# Calculated maximum atomic spin moment, maximum shift of a host atom and outward shift of the neighbours of point defects in crystals that contain oxygen

The maximum atomic spin moment, maximum shift of a host atom and outward shift of the neighbours listed here for 8 point defects in crystals that contain oxygen are calculated values (PBE, Quantum ESPRESSO 7.5).

```
crystal    crystal structure                                             defect  max. spin moment of an atom (μB)  max. shift of a host atom (Å)  mean outward shift of neighbours (Å)
ZnCu2O4             I4_1/amd                Cu-on-Zn antisite, cell of 28 atoms                              0.41                          0.087                                −0.052
Ga2CdO4               spinel                       Cd vacancy, cell of 27 atoms                              0.43                          0.087                                 0.053
CO2                 P4_12_12                        C vacancy, cell of 23 atoms                              0.48                          0.176                                 0.129
Mg2TiGeO6                 R3                Mg-on-Ge antisite, cell of 40 atoms                              0.22                          0.175                                 0.137
Sr2Co2O5              P4/mmm        Co vacancy (14-fold site), cell of 35 atoms                              2.31                          0.188                                 0.188
GaInCu2O4               Pmma                       Ga vacancy, cell of 31 atoms                              0.24                          0.243                                 0.229
ZnGeO3                   R-3                       Ge vacancy, cell of 39 atoms                              0.43                          0.466                                 0.249
ZrFe2PbO6                 R3  Pb-on-Fe antisite (site 2 of 2), cell of 30 atoms                              3.62                          0.455                                 0.444
```

The outward shift of the neighbours ranges from −0.052 Å for the Cu-on-Zn antisite in ZnCu2O4 to 0.444 Å for the Pb-on-Fe antisite in ZrFe2PbO6. A larger outward shift of the neighbours generally goes with a larger maximum shift of a host atom here, though not in every case. The tendency fails for the Mg-on-Ge antisite in Mg2TiGeO6 compared with the C vacancy in CO2. Its outward shift of the neighbours is larger (0.137 Å against 0.129 Å), but its maximum shift of a host atom is smaller (0.175 Å against 0.176 Å).